**Calculated band gaps of crystals of space group P3m1 that contain sulfur**

Listed here are band gaps for 9 crystals of space group P3m1 that contain sulfur. The values were obtained from calculations with PBEsol in SIESTA. The crystal structures had been relaxed beforehand with r2SCAN. The mean atomic mass is not a calculated result. It follows directly from the chemical formula.

| crystal | band gap (eV) | mean atomic mass (u) |
|---|---|---|
| Cd2SeS | 0.751 | 83.96 |
| Cd4TeS3 | 0.000 | 84.18 |
| Zn2SeS | 1.644 | 60.45 |
| Cd4Hg2SeS5 | 0.147 | 90.84 |
| Mn4Hg2SeS5 | 0.000 | 71.68 |
| ZrHfTiS6 | 0.000 | 56.66 |
| Sn3TeSeS | 0.292 | 99.13 |
| Hg2SeS | 0.000 | 128.05 |
| Cd4SeS3 | 0.803 | 78.10 |

No clear relation between the band gap and the mean atomic mass is seen in this table. A mean band gap of 0.049 eV is found for the 3 crystals that contain mercury. For the others, the mean is 0.582 eV. The band gap decreases steadily down the group in the series Zn2SeS 1.644 eV, Cd2SeS 0.751 eV, Hg2SeS 0.000 eV, in which only one element is varied. Calculations with PBEsol usually give band gaps smaller than measured ones.